The table below lists the distance to the site's neighbours, change in volume per atom and substitution energy of 9 point defects in crystals that contain phosphorus, as calculated with PET-OMat-S in UPET 0.3.1.

```
crystal    crystal structure                                                              defect  mean distance to neighbours (Å)  change in volume (%)  substitution energy (eV)
Ca5P8                   C2/m                                           K-doped, cell of 26 atoms                            3.177                 1.871                      2.29
AlInAsP                 Pmm2                                          Hg-doped, cell of 32 atoms                            2.620                 1.496                      1.70
SrCuP               P6_3/mmc                                          Si-doped, cell of 24 atoms                            2.383                 1.298                      1.61
Al5As4P                  R3m                                          Cd-doped, cell of 30 atoms                            2.623                 1.453                      1.37
AlIn2As2P               P3m1                                          Pb-doped, cell of 24 atoms                            2.728                 1.617                      1.17
Al3As2P                 Imm2                                          Te-doped, cell of 30 atoms                            2.697                 2.362                      0.92
Ga3InP4                  R3m  Si-doped, +3% biaxial strain in the (0001) plane, cell of 32 atoms                            2.350                −0.338                      0.89
CdGeP2                 I-42d                                          Te-doped, cell of 32 atoms                            2.776                 2.654                      0.42
InP              zinc blende                                          Lu-doped, cell of 32 atoms                            2.651                 0.773                     −1.46
```

The substitution energy is highest for K-doped Ca5P8, which reaches 2.29 eV, and lowest for Lu-doped InP, which has −1.46 eV. In this table, the substitution energy and the change in volume per atom show no clear relation to each other. We treat the defects as neutral and give their energies for the exchange of atoms with the pure elements.